**Calculated minimum direct gaps for crystals that contain sulfur**

Calculations with optB88-vdW in CP2K give the minimum direct gaps of the 9 crystals that contain sulfur shown in the table. Before the calculations, each structure was relaxed using PBEsol. The mean atomic mass follows from the formula alone and is not computed.

| crystal | structure | minimum direct gap (eV) | mean atomic mass (u) |
|---|---|---|---|
| GaInS3 | R3c | 0.48 | 56 |
| In2S3 | R-3c | 0.68 | 65 |
| ZrS2 | P2_1/c | 0.93 | 52 |
| Zn5TeSe2S2 | Imm2 | 1.08 | 68 |
| CdZnS2 | P3m1 | 1.32 | 60 |
| TiCu4S4 | I-42m | 1.74 | 48 |
| TiSO5 | Pnma | 2.16 | 23 |
| MgZnS2 | R3m | 2.40 | 38 |
| Li6HS2Br | C2 | 4.03 | 19 |

Reading down the minimum direct gap column, the largest value is that of Li6HS2Br, 4.03 eV, and the smallest value is that of GaInS3, 0.48 eV. In general, the larger the minimum direct gap, the lower the mean atomic mass, although the trend is not strict. Compare Zn5TeSe2S2 and GaInS3: the minimum direct gap is 1.08 eV for Zn5TeSe2S2 and 0.48 eV for GaInS3, so Zn5TeSe2S2 has the larger minimum direct gap. Its mean atomic mass, however, is higher: 68 u against 56 u. A further exception is CdZnS2. Its minimum direct gap is larger than that of ZrS2 (1.32 eV against 0.93 eV), yet its mean atomic mass is higher (60 u against 52 u).